Each row is one of 9 crystals of three elements, with its calculated minimum optical phonon frequency, Fermi velocity, shear modulus and formation energy. The method was PBE, and the program was SIESTA.

| crystal | structure | min. optical phonon at Γ (cm⁻¹) | mean Fermi velocity (×10⁵ m/s) | shear modulus (GPa) | formation energy (eV/atom) |
|---|---|---|---|---|---|
| MgAuSn | half-Heusler | 132 | 9.895 | 27.77 | -0.398 |
| TaCo2Ru | P4/mmm | 132 | 3.116 | 126.50 | -0.198 |
| GaAuSe2 | R3m | 34 | 3.165 | 9.43 | -0.182 |
| Li2InCu | Heusler | 100 | 10.453 | 20.98 | -0.130 |
| InNiAu2 | Pmmm | 61 | 4.777 | 35.60 | -0.004 |
| LuZrHf2 | Pmm2 | 69 | 2.828 | 53.71 | 0.030 |
| ZnSiSb2 | R3m | 47 | 4.344 | 17.89 | 0.152 |
| ZrCrMo2 | P2/m | 154 | 4.465 | 62.40 | 0.174 |
| ScCrMo2 | P2/m | 144 | 3.389 | 55.92 | 0.227 |

Where the shear modulus is higher, the minimum optical phonon frequency is mostly higher too. One exception is InNiAu2. Its shear modulus is higher than that of Li2InCu, 35.60 GPa against 20.98 GPa. Yet its minimum optical phonon frequency is lower, 61 cm⁻¹ against 100 cm⁻¹.